For 12 point defects in crystals that contain tin, the change in volume per atom and distance to the site's neighbours were calculated with WC using SIESTA 5.4.2, and the results are collected in the table.

<table>
<tr><th>crystal</th><th>crystal structure</th><th>defect</th><th>change in volume (%)</th><th>mean distance to neighbours (Å)</th></tr>
<tr><td>Sn4Se3S5</td><td>R3m</td><td>25% Ga</td><td>-5.2</td><td>2.54</td></tr>
<tr><td>ZnHgSn2Sb4</td><td>I-4</td><td>12.5% Tl</td><td>0.6</td><td>2.90</td></tr>
<tr><td>Cu3Sn</td><td>P6_3/mmc</td><td>16.7% Pb</td><td>1.4</td><td>2.81</td></tr>
<tr><td>ZnSnO3</td><td>R-3</td><td>7.14% Ta</td><td>0.3</td><td>2.01</td></tr>
<tr><td>HfSnO4</td><td>Cmmm</td><td>12.5% F, +3% biaxial strain in the (001) plane</td><td>3.1</td><td>2.24</td></tr>
<tr><td>Li2ZnSnS4</td><td>I-4</td><td>Ga-doped, cell of 32 atoms</td><td>-1.7</td><td>2.30</td></tr>
<tr><td>NiSnF6</td><td>R-3</td><td>Pt-doped, cell of 32 atoms</td><td>-2.3</td><td>1.97</td></tr>
<tr><td>SnO2</td><td>P4_2/mnm</td><td>In-doped, +3% biaxial strain in the (001) plane, cell of 24 atoms</td><td>0.6</td><td>2.16</td></tr>
<tr><td>Ge3Sn</td><td>P6_3mc</td><td>16.7% Ga</td><td>-0.3</td><td>2.55</td></tr>
<tr><td>Si3Ge2Sn</td><td>P3m1</td><td>25% As</td><td>1.0</td><td>2.48</td></tr>
<tr><td>Ta3Sn</td><td>Pm-3n</td><td>25% In</td><td>0.1</td><td>2.96</td></tr>
<tr><td>ScSn3</td><td>P6_3/mmc</td><td>16.7% Lu</td><td>0.7</td><td>3.28</td></tr>
</table>

No clear connection between the distance to the site's neighbours and the change in volume per atom was found in this set. The 3 crystals that contain oxygen had a mean distance to the site's neighbours of 2.14 Å, against 2.64 Å for the remaining crystals.